Calculations with r2SCAN+D3(BJ) in the unnamed plane-wave code gave the mean nearest-neighbour distance and minimum direct gap shown below for 6 crystals that contain oxygen.

| crystal | mean nearest-neighbour distance (Å) | minimum direct gap (eV) |
|---|---|---|
| Sc4S3O3 (P2/m) | 2.24 | 0.43 |
| Bi2SeO5 (Aem2) | 1.93 | 3.39 |
| Ba2HfTiO6 (P4/mmm) | 2.18 | 2.88 |
| KClO3 (R3m) | 1.77 | 5.45 |
| Mg3Zn2O5 (R-3m) | 2.10 | 3.75 |
| ZnH2O2 (P-3m1) | 1.19 | 3.46 |

KClO3 has the largest minimum direct gap in the table, 5.45 eV, and Sc4S3O3 the smallest, 0.43 eV. Sorting by minimum direct gap shows a tendency: a larger minimum direct gap is usually paired with a smaller mean nearest-neighbour distance. Compare KClO3 and ZnH2O2. The minimum direct gap is 5.45 eV for KClO3 and 3.46 eV for ZnH2O2, and the mean nearest-neighbour distance is 1.77 Å for KClO3 and 1.19 Å for ZnH2O2. The crystal with the larger minimum direct gap thus has the larger mean nearest-neighbour distance, against the tendency.